Longitudinal speed of sound and density of crystals that contain silver

This entry records longitudinal speed of sound and density for 10 crystals that contain silver. None of the values are measured: each comes from a MACE-MPA-0 calculation in MACE.

| crystal | longitudinal speed of sound (km/s) | density (g/cm³) |
|---|---|---|
| Mg2InAgS4 (I-42m) | 4.63 | 3.421 |
| Cs3AgGe4 (Pmmn) | 2.48 | 4.310 |
| ZnAg2SnS4 (Aem2) | 3.88 | 4.628 |
| BeAg2PbSe4 (I-4) | 3.27 | 6.036 |
| Ag3I2Br (P-3m1) | 2.70 | 6.538 |
| TiAlCuAg (P4mm) | 5.28 | 6.686 |
| ZrCu2Ag (Heusler) | 4.41 | 8.420 |
| Co2Cu3AgSn2 (Amm2) | 4.18 | 9.300 |
| AlAg6Pb (Pmm2) | 3.03 | 9.632 |
| AgAuBi2 (Immm) | 2.44 | 11.370 |

Sorting by density does not bring the longitudinal speed of sound into any recognisable order here. The highest density in the table belongs to AgAuBi2 (11.370 g/cm³), and the lowest to Mg2InAgS4 (3.421 g/cm³).